We calculated the density and formation energy of 12 crystals of space group Pmn2_1 with SevenNet-0, using SevenNet. The values are collected below.

```
crystal      density (g/cm³)  formation energy (eV/atom)
LaTaO4                 4.273                      −3.118
LiAgF2                 4.641                      −1.921
CoAg2GeSe4             5.578                      −0.169
Ti2Ni2SiGe             6.383                      −0.799
FePI                   6.493                      −0.106
FeNiB2                 7.042                      −0.326
TaNb2SbC2S2            7.982                      −0.207
InCu2Sb                8.142                       0.054
GaNi2Bi               10.140                      −0.175
CoPtSiGe              10.345                      −0.488
Ni2W2CS               12.414                       0.124
Co2W2CS               12.563                       0.072
```

At the two ends of the formation energy range are Ni2W2CS, with 0.124 eV/atom, and LaTaO4, with −3.118 eV/atom. The formation energy mostly follows the density. A crystal whose density is higher usually also has a higher formation energy. An exception appears with CoPtSiGe, whose density of 10.345 g/cm³ exceeds that of FePI (6.493 g/cm³). Its formation energy, −0.488 eV/atom, is nevertheless lower than that of FePI, −0.106 eV/atom.